Distance to the site's neighbours and substitution energy for a set of point defects in crystals that contain tin

I calculated distance to the site's neighbours and substitution energy for 18 point defects in crystals that contain tin with rVV10, using the unnamed plane-wave code. The results are collected in the table below.

| crystal | crystal structure | defect | mean distance to neighbours (Å) | substitution energy (eV) |
|---|---|---|---|---|
| TiSnSe4 | P3m1 | Al-doped, cell of 24 atoms | 2.602 | -0.925 |
| SnSb2Te4 | R-3m | Ga-doped, cell of 28 atoms | 3.140 | 0.231 |
| TiSnSeS3 | P3m1 | Zr-doped, cell of 36 atoms | 2.647 | -0.817 |
| SnSb2Te2Se2 | R3m | In-doped, cell of 28 atoms | 2.816 | 0.155 |
| ZrSnS4 | P-3m1 | V-doped, cell of 24 atoms | 2.460 | 2.884 |
| SnSe2 | CdI2 type | Be-doped, cell of 27 atoms | 2.579 | 1.583 |
| GeSn6C5 | P3m1 | N-doped, cell of 36 atoms | 2.266 | -0.477 |
| ZrSnTe4 | P-3m1 | In-doped, cell of 24 atoms | 2.992 | -0.056 |
| SnS2 | P6_3mc | Sc-doped, cell of 24 atoms | 2.608 | -2.615 |
| WMoSn2S8 | Pmm2 | Ga-doped, cell of 24 atoms | 2.623 | -0.008 |
| CuSn3O4 | P4mm | Ga-doped, cell of 32 atoms | 1.953 | -1.428 |
| Sn4Se7S | P3m1 | Sb-doped, cell of 36 atoms | 3.003 | 1.183 |
| Sn3Te4 | R-3m | As-doped, cell of 28 atoms | 3.052 | 0.638 |
| Sn2TeSeS2 | Cm | Br-doped, cell of 24 atoms | 3.014 | -0.635 |
| CdSnTeSe | R3m | In-doped, cell of 28 atoms | 3.137 | 0.025 |
| GeSnSe2 | Pmn2_1 | As-doped, cell of 32 atoms | 2.617 | 1.269 |
| Sn2Sb2Te4S | P-3m1 | Se-doped, cell of 36 atoms | 3.121 | -0.276 |
| HgSnTeSe | Pm | In-doped, −1.6% biaxial strain in the (100) plane, cell of 32 atoms | 3.059 | -0.731 |

The largest distance to the site's neighbours in the table belongs to Ga-doped SnSb2Te4 (3.140 Å), the smallest to Ga-doped CuSn3O4 (1.953 Å). Comparing the distance to the site's neighbours with the substitution energy, I find no consistent pattern. The mean distance to the site's neighbours is 3.041 Å for the 8 crystals that contain tellurium and 2.536 Å for those that do not.

All defects are taken as neutral. Their energies refer to atoms exchanged with the pure elements.